### Band gap and mean nearest-neighbour distance of crystals of space group P3m1

For 8 crystals of space group P3m1, the band gap and mean nearest-neighbour distance were computed at the PBEsol level with ABINIT 10.8.3. The table gives the results. The mean atomic mass column is computed from the chemical formula alone.

```
crystal     mean atomic mass (u)  band gap (eV)  mean nearest-neighbour distance (Å)
YAl4BN6                       24           2.05                               1.8391
Al5InN6                       28           1.46                               1.9082
Mg2Cu2SeS3                    44           0.00                               2.3125
YGaN2                         47           0.96                               2.0204
In3P2N                        70           0.00                               2.3543
AlGaSbAs                      73           0.25                               2.5089
Al2GaSb2As                    74           0.00                               2.5591
Ge7Sn                         78           0.00                               2.4853
```

The table shows a tendency for the mean nearest-neighbour distance to drop as the band gap rises. Compare AlGaSbAs and Mg2Cu2SeS3: the band gap is 0.25 eV for AlGaSbAs and 0.00 eV for Mg2Cu2SeS3, while the mean nearest-neighbour distance is 2.5089 Å and 2.3125 Å. Against the tendency, the mean nearest-neighbour distance of AlGaSbAs is larger. Averaged over the 4 crystals that contain nitrogen, the band gap is 1.12 eV. The remaining crystals average 0.06 eV.